## A look at maximum atomic spin moment and degree of spin polarisation near the Fermi level in crystals that contain vanadium

None of the values below were measured. The maximum atomic spin moment and degree of spin polarisation near the Fermi level of these 10 crystals that contain vanadium were calculated with PBEsol in CP2K 2026.2. The structures themselves come from an earlier relaxation with PBE. No calculation was needed for the mean atomic mass, which the formula determines.

\begin{tabular}{lrrr}
\hline
crystal & mean atomic mass (u) & max. spin moment of an atom (μB) & degree of spin polarisation (\%) \\
\hline
VO2 (rutile) & 28 & 1.2 & 97.9 \\
CaVO3 (cubic perovskite) & 28 & 0.3 & 15.1 \\
ZrVH3 (Cmcm) & 29 & 0.7 & 21.8 \\
V3C2F (P-4m2) & 33 & 0.8 & 16.5 \\
VSnH3 (Cmcm) & 35 & 1.8 & 40.0 \\
LaV2AgO6 (P4/mmm) & 44 & 1.0 & 58.9 \\
HfVH3 (Cmcm) & 46 & 0.7 & 23.0 \\
Cs2VTlF6 (Fm-3m) & 64 & 2.1 & 100.0 \\
Hf2Ti2VSi3 (Pm) & 73 & 0.6 & 2.6 \\
ZrHf2V (Imm2) & 125 & 1.8 & 34.2 \\
\hline
\end{tabular}

By and large, the higher the degree of spin polarisation near the Fermi level, the larger the maximum atomic spin moment. LaV2AgO6 and ZrHf2V go against this tendency. LaV2AgO6 has the higher degree of spin polarisation near the Fermi level (58.9 % against 34.2 %), yet its maximum atomic spin moment is smaller than that of ZrHf2V: 1.0 μB compared with 1.8 μB. Among the 3 crystals that contain hafnium, the mean degree of spin polarisation near the Fermi level is 19.9 %. For all the others it is 50.0 %.